Computed values for crystals that contain copper: density and formation energy

This table lists the density and formation energy of 7 crystals that contain copper. All values were calculated with r2SCAN in GPAW 26.7.0.

| crystal | structure | density (g/cm³) | formation energy (eV/atom) |
|---|---|---|---|
| TaCu3As2I2 | Cmm2 | 6.304 | -0.1561 |
| TaCuBr2F | Pmmm | 6.194 | -0.7175 |
| GaCuS2 | R3m | 4.715 | -0.5503 |
| BaCuSb | P6_3/mmc | 6.082 | -0.8377 |
| Cu5AgSn2 | Pmm2 | 9.186 | 0.0531 |
| Al8Cu3Ru | C222 | 4.741 | -0.2274 |
| Ti2Cr2CuAgS8 | Imm2 | 4.044 | -1.1262 |

For Cu5AgSn2 the formation energy is 0.0531 eV/atom. No crystal in the table goes above that. For Ti2Cr2CuAgS8 it is -1.1262 eV/atom, and none goes below. Now compare density and formation energy. Crystals with a higher density mostly have a higher formation energy as well. This is a tendency, not a strict rule. Here is a case that breaks the rule. TaCuBr2F has a density of 6.194 g/cm³, Al8Cu3Ru one of 4.741 g/cm³. So the density is higher for TaCuBr2F. Its formation energy is -0.7175 eV/atom, though, and that is lower than -0.2274 eV/atom for Al8Cu3Ru. A similar density does not mean a similar formation energy. TaCu3As2I2 and TaCuBr2F show this. The density is 6.304 g/cm³ against 6.194 g/cm³, but the formation energy is -0.1561 eV/atom against -0.7175 eV/atom.